## Mean nearest-neighbour distance, density and density of states near the Fermi level in a set of crystals that contain vanadium

The table lists 10 crystals that contain vanadium with their mean nearest-neighbour distance, density and density of states near the Fermi level, calculated with r2SCAN in VASP 6.6.1. The mean atomic mass is not a result of the calculations. It follows from the formula.

| crystal | structure | mean nearest-neighbour distance (Å) | density (g/cm³) | DOS within 0.2 eV of the Fermi level (states/eV per atom) | mean atomic mass (u) |
|---|---|---|---|---|---|
| V3Au | Cu3Au type | 2.723 | 10.2 | 1.6 | 87.45 |
| V4GeSn3 | Cm | 2.564 | 6.6 | 0.8 | 79.07 |
| Ta2VC3 | Immm | 2.171 | 11.8 | 0.4 | 74.81 |
| Ta2VMoC4 | C2/m | 2.163 | 11.1 | 0.4 | 69.60 |
| VWSiC | Pmm2 | 2.229 | 9.1 | 0.5 | 68.72 |
| TaVCN | Pmm2 | 2.151 | 10.6 | 0.6 | 64.48 |
| Hf2TiVN4 | P4mm | 2.078 | 10.1 | 0.5 | 63.98 |
| VMn3 | Cu3Au type | 2.509 | 8.0 | 1.4 | 53.94 |
| Nb3VN4 | R-3m | 2.159 | 7.8 | 0.6 | 48.21 |
| MgVO3 | cubic perovskite | 2.018 | 4.0 | 0.3 | 24.65 |

Of all entries, V3Au has the largest mean nearest-neighbour distance (2.723 Å) and MgVO3 has the smallest (2.018 Å). A larger mean nearest-neighbour distance tends to go with a higher mean atomic mass in this table. VMn3 and Ta2VMoC4 go against this tendency: VMn3 has the larger mean nearest-neighbour distance (2.509 Å against 2.163 Å), yet its mean atomic mass, 53.94 u, is lower than that of Ta2VMoC4, 69.60 u. Although the mean nearest-neighbour distance of Ta2VC3 (2.171 Å) is close to that of Nb3VN4 (2.159 Å), their mean atomic masses differ clearly: 74.81 u against 48.21 u.